### Point defects in crystals that contain cobalt: substitution energy, density of states near the Fermi level and distance to the site's neighbours

The following 6 point defects in crystals that contain cobalt are listed with their substitution energy, density of states near the Fermi level and distance to the site's neighbours, as calculated in the unnamed plane-wave code with r2SCAN+SOC.

| crystal | crystal structure | defect | substitution energy (eV) | DOS within 0.4 eV of the Fermi level (states/eV per atom) | mean distance to neighbours (Å) |
|---|---|---|---|---|---|
| Zr6In2Co | P-62m | Hf-doped, cell of 27 atoms | 0.2 | 1.060 | 3.2138 |
| TaCo3 | Cu3Au type | Hf-doped, cell of 32 atoms | 0.1 | 0.833 | 2.5801 |
| AlCo | CsCl type | Pb-doped, cell of 32 atoms | 4.1 | 0.555 | 2.5354 |
| Hf4Co7Ge6 | Im-3m | Ti-doped, cell of 34 atoms | 0.4 | 0.519 | 2.7339 |
| AlCo2Si2 | P-3m1 | Ge-doped, cell of 45 atoms | 1.0 | 0.302 | 2.3321 |
| CoSi2 | fluorite | Bi-doped, cell of 24 atoms | 3.5 | 0.301 | 2.4507 |

Hf-doped Zr6In2Co has the highest density of states near the Fermi level in the table (1.060 states/eV per atom), Bi-doped CoSi2 the lowest (0.301 states/eV per atom). Distance to the site's neighbours and density of states near the Fermi level tend to rise together: where distance to the site's neighbours is larger, density of states near the Fermi level is mostly higher. Compare Ti-doped Hf4Co7Ge6 and Hf-doped TaCo3: distance to the site's neighbours 2.7339 Å against 2.5801 Å, density of states near the Fermi level 0.519 states/eV per atom against 0.833 states/eV per atom. Here the larger distance to the site's neighbours comes with a density of states near the Fermi level that is lower. Charge state: neutral. Reference for atoms added or removed: the pure elements.